### Band gap and density for a set of crystals of space group R3m that contain oxygen

The table below lists the band gap and density of 13 crystals of space group R3m that contain oxygen, as calculated with PBEsol in VASP 6.6.1.

| crystal | band gap (eV) | density (g/cm³) |
|---|---|---|
| AuBiSeO | 0.00 | 10.9 |
| HfPbO2 | 0.00 | 9.6 |
| AlGaHgO4 | 0.50 | 7.5 |
| InCuO3 | 0.00 | 6.6 |
| GaAgSO | 0.00 | 6.6 |
| ZnCuO2 | 0.00 | 5.8 |
| KMoSO | 0.00 | 5.0 |
| SrZrO2 | 0.28 | 4.7 |
| Ca2TiSnO6 | 3.05 | 4.6 |
| ScCuSO | 0.29 | 4.5 |
| Sc3PO7 | 4.68 | 3.2 |
| WSiSn2O8 | 1.70 | 3.0 |
| LiNO3 | 2.44 | 2.1 |

A higher density tends to go with a smaller band gap in this table. This does not hold for AlGaHgO4 and KMoSO. The density of AlGaHgO4 is higher (7.5 g/cm³ against 5.0 g/cm³), but its band gap is larger (0.50 eV against 0.00 eV). A further exception is given by Ca2TiSnO6 and WSiSn2O8. The higher density is found for Ca2TiSnO6 (4.6 g/cm³ against 3.0 g/cm³), yet its band gap (3.05 eV) is larger than that of WSiSn2O8 (1.70 eV).